For 13 crystals of space group P4/nmm I computed the volume per atom and density of states near the Fermi level using PBEsol as implemented in the unnamed plane-wave code. The values are collected below.

```
crystal,volume per atom (Å³),DOS within 0.2 eV of the Fermi level (states/eV per atom)
NiRhAs,12.88,0.161
LiMgBi,22.74,0.211
AlCu,13.26,0.248
SrSnP,27.66,0.266
BaGa2,26.95,0.285
InAgSe2,21.88,0.288
LaCuPO,16.45,0.392
YPt2Si2,16.89,0.487
LiFeP,12.90,0.518
LaPt2Si2,17.89,0.527
CrAl,12.78,0.532
LiNiBC,10.72,0.647
LiMnBi2,22.86,0.702
```

I see no clear relation between the density of states near the Fermi level and the volume per atom in this table. The 4 crystals that contain lithium have a mean density of states near the Fermi level of 0.519 states/eV per atom, the others one of 0.354 states/eV per atom.